# Calculated density, Drude plasma energy and product of resistivity and mean free path of crystals that contain iridium

The density, Drude plasma energy and product of resistivity and mean free path of 11 crystals that contain iridium are given in the table below. None of these values is measured: each was calculated with PBEsol in VASP 6.6.1.

```
crystal                density (g/cm³)  Drude plasma energy (eV)  resistivity × mean free path (×10⁻¹⁶ Ω m²)
Al3Co2Ir (P-3m1)                 8.965                     4.166                                      15.954
Al3Co2Ir (P4/mmm)                9.007                     3.774                                      17.299
Al2CoIr (P4/mmm)                10.246                     3.896                                      19.741
IrMoSi (half-Heusler)           10.736                     4.941                                       8.965
Co3Ir (R-3m)                    13.166                     6.472                                       5.243
CuAgIrRu (P3m1)                 13.792                     6.192                                       7.264
NiCuIrRu (P4mm)                 13.906                     5.154                                       8.434
AlCuIr2 (P3m1)                  14.599                     4.837                                       9.833
RhIr (Pmmm)                     17.772                     9.114                                       3.970
PtRhIr2 (I4/mmm)                20.022                     8.629                                       4.018
AuIr (CsCl type)                20.822                     7.438                                       4.816
```

On the whole, crystals with a higher density also have a higher Drude plasma energy, although the pattern is not perfect. AlCuIr2 and Co3Ir are a case where the tendency fails, since AlCuIr2 has the higher density (14.599 g/cm³ compared with 13.166 g/cm³) but a Drude plasma energy that is lower (4.837 eV compared with 6.472 eV). The density ranges from 8.965 g/cm³ for Al3Co2Ir (P-3m1) up to 20.822 g/cm³ for AuIr.